Table of band gap and density for crystals that contain sulfur

Below are 7 crystals that contain sulfur with their band gap and density. The values come from calculations with r2SCAN+D3(BJ), run in the unnamed plane-wave code.

```
crystal     structure  band gap (eV)  density (g/cm³)
Mo2Se3S          P3m1            0.8            6.448
Ga4Se3S3         P2/m            0.0            4.919
Ga2Tl2Se3S       P3m1            0.5            6.284
TaWMo2S8         Imm2            0.0            6.173
NbInS4            I-4            1.3            3.503
Zn2InCuS4       I-42m            1.3            4.527
Sc2S3            C2/m            1.4            2.945
```

The largest value of the density is 6.448 g/cm³, for Mo2Se3S. The smallest is 2.945 g/cm³, for Sc2S3. Crystals with a higher density mostly have a smaller band gap. One exception is Mo2Se3S. It has a higher density than Ga4Se3S3 (6.448 g/cm³ against 4.919 g/cm³), but a larger band gap (0.8 eV against 0.0 eV). Mean density of the 3 crystals that contain selenium: 5.884 g/cm³. Mean density of the others: 4.287 g/cm³.